For each of 9 sheets that contain indium the table gives mean nearest-neighbour distance and band gap from PBEsol+D3 calculations run in SIESTA.

| crystal | form | mean nearest-neighbour distance (Å) | band gap (eV) |
|---|---|---|---|
| GaInS2 | single layer | 2.44 | 2.2 |
| In3Se2S | single layer | 2.59 | 1.9 |
| InS | 3 layers | 2.56 | 1.8 |
| AlGa10InTe10Se2 | single layer | 2.55 | 1.5 |
| Ga5InTe5Se | single layer | 2.57 | 1.4 |
| In4Se3S | 2 layers | 2.61 | 1.2 |
| InSe | 3 layers | 2.65 | 0.8 |
| In2TeSe | 2 layers | 2.74 | 0.8 |
| GaInTe2 | turned 180°, Te over a hollow | 2.68 | 0.7 |

On the whole, the mean nearest-neighbour distance is smaller for crystals whose band gap is larger. An exception: In3Se2S has a larger band gap than AlGa10InTe10Se2 (1.9 eV against 1.5 eV), yet its mean nearest-neighbour distance is larger (2.59 Å against 2.55 Å). GaInS2 has the largest band gap in the table (2.2 eV), and GaInTe2 has the smallest band gap (0.7 eV). If the table is split, the 4 crystals that contain sulfur come to a mean band gap of 1.8 eV, the rest to 1.0 eV.